This entry covers 14 arsenic-doped crystals that contain selenium. Their distance to the site's neighbours, change in volume per atom and substitution energy come from MACE-MPA-0 calculations run in MACE.

\begin{tabular}{lrrrrr}
\hline
crystal & crystal structure & defect & mean distance to neighbours (Å) & change in volume (\%) & substitution energy (eV) \\
\hline
BaSeS & Cc & As-doped, cell of 24 atoms & 2.381 & 1.3 & 0.79 \\
Zn2SeS & P-4m2 & As-doped, cell of 32 atoms & 2.405 & 1.1 & 1.67 \\
CuBiSeO & P4/nmm & As-doped, cell of 32 atoms & 2.414 & -0.3 & 0.76 \\
MgZnSeS & Pmm2 & As-doped, cell of 32 atoms & 2.477 & 0.8 & 1.93 \\
Zn3Cd8HgSe10S2 & P1 & As-doped, cell of 24 atoms & 2.524 & 0.1 & 1.27 \\
Mg2CdSe3 & Cc & As-doped, cell of 36 atoms & 2.553 & 0.8 & 1.79 \\
HgSe & R3m & As-doped, −1.2\% biaxial strain in the (111) plane, cell of 32 atoms & 2.575 & -0.2 & 0.82 \\
Cd2SeS & R3m & As-doped, +0.5\% biaxial strain in the (0001) plane, cell of 28 atoms & 2.594 & 0.6 & 1.33 \\
Rh3Pb2Se2 & R-3m & As-doped, cell of 28 atoms & 2.635 & -1.1 & 0.56 \\
Mg3SeS2 & C2/m & As-doped, +2\% biaxial strain in the (11-20) plane, cell of 24 atoms & 2.653 & 1.3 & 2.15 \\
Cd3Te2Se & P3m1 & As-doped, cell of 36 atoms & 2.659 & -0.2 & 1.16 \\
Sb4Te4SeS & P1 & As-doped, cell of 30 atoms & 2.757 & -1.0 & 0.52 \\
ZrSe2 & P2\_1/c & As-doped, cell of 24 atoms & 2.800 & -0.8 & 1.32 \\
Pb4SeS3 & R-3m & As-doped, cell of 32 atoms & 2.996 & 0.2 & 1.31 \\
\hline
\end{tabular}

- The substitution energy mostly rises along with the change in volume per atom.
- It does not hold for As-doped BaSeS and As-doped ZrSe2. Here the crystal with the larger change in volume per atom, As-doped BaSeS (1.3 % against −0.8 %), is also the one whose substitution energy is lower (0.79 eV against 1.32 eV).
- The 3 crystals that contain magnesium have a mean substitution energy of 1.96 eV, the others one of 1.05 eV.
- Of all the crystals listed, As-doped Mg3SeS2 comes out with the highest substitution energy (2.15 eV), while As-doped Sb4Te4SeS has the lowest (0.52 eV).

All defects here are neutral. Their energies refer to atoms exchanged with the pure elements.